The table lists the density and formation energy of 15 crystals that contain antimony, calculated with PET-OMAD-S in UPET 0.3.1.

| crystal | structure | density (g/cm³) | formation energy (eV/atom) |
|---|---|---|---|
| YSc3Pt4Sb4 | P-43m | 9.581 | −1.189 |
| Al4SbPS3 | P-6m2 | 3.230 | −0.378 |
| Al4SbAs2P | I-42m | 3.611 | −0.370 |
| InAuPdSb | P3m1 | 10.678 | −0.319 |
| LiSnSb | Cmc2_1 | 5.631 | −0.248 |
| AlGaSbP | I-4m2 | 4.274 | −0.241 |
| Al3GaSb2As2 | R3m | 4.355 | −0.215 |
| Li2RuSb2 | Cmcm | 5.725 | −0.175 |
| CsAg2SbTe4 | I-42m | 5.713 | −0.150 |
| AlGa2Sb3 | Imm2 | 5.124 | −0.119 |
| Ga3InSb4 | P-4m2 | 5.615 | −0.103 |
| Al4Ga3In3Sb10 | Pm | 5.117 | −0.097 |
| GaIn3Sb4 | R3m | 5.656 | −0.073 |
| CdAgSb | half-Heusler | 8.082 | 0.015 |
| B4Sb3As | Amm2 | 5.993 | 0.307 |

The lowest density belongs to Al4SbPS3 (3.230 g/cm³), the highest density to InAuPdSb (10.678 g/cm³). We find no clear pattern between the formation energy and the density in these crystals. The 3 crystals that contain phosphorus have a mean density of 3.705 g/cm³, the others a mean of 6.439 g/cm³.